Calculated with r2SCAN in the unnamed plane-wave code: density of states near the Fermi level, defect formation energy, maximum shift of a host atom and outward shift of the neighbours for 10 point defects in crystals that contain boron.

```
crystal,crystal structure,defect,DOS within 0.4 eV of the Fermi level (states/eV per atom),defect formation energy (eV),max. shift of a host atom (Å),mean outward shift of neighbours (Å)
ThRu3B2,P6/mmm,"Ru vacancy, cell of 35 atoms",0.595,2.382,0.3,0.006
ScNbB2,Pmn2_1,"B vacancy (site 2 of 2), cell of 31 atoms",0.528,2.929,0.2,0.233
Ta3V3B4,P2/m,"B vacancy (site 1 of 2), cell of 29 atoms",0.424,3.174,0.1,0.122
LaLuRh6B4,P6/mmm,"Rh vacancy, cell of 35 atoms",0.356,2.780,0.1,0.006
TiB2,P6/mmm,"B vacancy, cell of 23 atoms",0.248,3.680,0.0,0.024
Hf4BN3,Pm-3m,"Hf vacancy (next to 6 N), cell of 31 atoms",0.203,2.367,0.1,0.126
Ta3B4,Immm,"Ta vacancy (7-fold site), cell of 34 atoms",0.192,1.213,0.1,-0.034
LaB5C,P4mm,"La vacancy, cell of 55 atoms",0.183,1.884,0.0,-0.016
AlB2AsP2,Cm,"Al vacancy, +3% biaxial strain in the (10-10) plane, cell of 23 atoms",0.141,-0.168,0.3,-0.186
GaB6As,C2,"B vacancy (site 12 of 12), cell of 31 atoms",0.094,2.961,0.7,-0.095
```

Outward shift of the neighbours is largest for the B vacancy in ScNbB2 (0.233 Å) and smallest for the Al vacancy in AlB2AsP2 (-0.186 Å). Crystals with a higher density of states near the Fermi level mostly have a larger outward shift of the neighbours, with some exceptions. The Ru vacancy in ThRu3B2 and the Hf vacancy in Hf4BN3 go against this: the Ru vacancy in ThRu3B2 has the higher density of states near the Fermi level (0.595 states/eV per atom against 0.203 states/eV per atom) but the smaller outward shift of the neighbours (0.006 Å against 0.126 Å).

The defects are neutral. Their energies are for atoms exchanged with the pure elements.